Point defects in crystals that contain platinum and their computed density of states near the Fermi level and maximum shift of a host atom

For 13 point defects in crystals that contain platinum I ran r2SCAN calculations in the unnamed plane-wave code. The table shows the resulting density of states near the Fermi level and maximum shift of a host atom.

| crystal | crystal structure | defect | DOS within 0.4 eV of the Fermi level (states/eV per atom) | max. shift of a host atom (Å) |
|---|---|---|---|---|
| AuPt7 | Fm-3m | Au-on-Pt antisite (next to 12 Pt), cell of 32 atoms | 1.171 | 0.0 |
| Pt2SiGe | Pm | Si-on-Ge antisite (site 2 of 4), cell of 32 atoms | 0.246 | 0.1 |
| NiPd2PtSi4 | Pm | Si vacancy (site 3 of 4), cell of 31 atoms | 0.253 | 0.1 |
| Ni3PtSi4 | Pm | Pt-on-Ni antisite (site 3 of 3), cell of 32 atoms | 0.276 | 0.1 |
| Ni5Pt2IrSi8 | Pm | Pt-on-Ni antisite (site 2 of 5), cell of 32 atoms | 0.247 | 0.2 |
| Ga7Pt3 | Im-3m | Pt interstitial, cell of 41 atoms | 0.251 | 0.2 |
| YGa3Pt | I-4m2 | O interstitial, cell of 26 atoms | 0.337 | 0.3 |
| Pt5Rh3 | I4/mmm | O interstitial, cell of 33 atoms | 1.424 | 0.3 |
| NbPt8 | I4/mmm | O interstitial, cell of 28 atoms | 0.735 | 0.3 |
| NiPt3Si4 | Pm | Ni interstitial, cell of 33 atoms | 0.256 | 0.4 |
| BaPtSi3 | I4mm | Pt interstitial, cell of 26 atoms | 0.296 | 0.8 |
| PtSb2 | Pa-3 | Sb interstitial, cell of 49 atoms | 0.231 | 1.9 |
| Tl2Pt | I4/mcm | Tl interstitial, cell of 25 atoms | 0.409 | 2.9 |

I get the highest density of states near the Fermi level for the O interstitial in Pt5Rh3, 1.424 states/eV per atom, and the lowest density of states near the Fermi level for the Sb interstitial in PtSb2, 0.231 states/eV per atom. I can't see any clear relation between the density of states near the Fermi level and the maximum shift of a host atom in this table.